For 9 phosphorus-doped crystals, the gap between filled and empty levels and maximum atomic spin moment were calculated with r2SCAN+rVV10. The calculations were run in the unnamed code, and the results are collected in the table. The crystal structures had been relaxed with r2SCAN before these calculations.

| crystal | crystal structure | defect | gap between filled and empty levels (eV) | max. spin moment of an atom (μB) |
|---|---|---|---|---|
| PbTiO3 | P4mm | P-doped, cell of 40 atoms | 0.09 | 0.147 |
| AlHO2 | Pa-3 | P-doped, cell of 32 atoms | 1.52 | 0.183 |
| Ag3SeNO3 | R3c | P-doped, cell of 32 atoms | 0.00 | 0.228 |
| Zn4SiSnO8 | F-43m | P-doped, cell of 56 atoms | 0.00 | 0.263 |
| KAuS | Cmcm | P-doped, cell of 24 atoms | 0.67 | 0.295 |
| ZnWO4 | P2/c | P-doped, cell of 24 atoms | 1.23 | 0.316 |
| Mg2CdSe3 | Cc | P-doped, cell of 36 atoms | 0.55 | 0.451 |
| MgSe | wurtzite | P-doped, cell of 48 atoms | 0.83 | 0.459 |
| CuPb2TeO6 | I4/m | P-doped, cell of 50 atoms | 0.04 | 0.636 |

When the maximum atomic spin moment and the gap between filled and empty levels are compared across the table, no consistent relation is found. The largest maximum atomic spin moment in the table is found for P-doped CuPb2TeO6 (0.636 μB), the smallest for P-doped PbTiO3 (0.147 μB).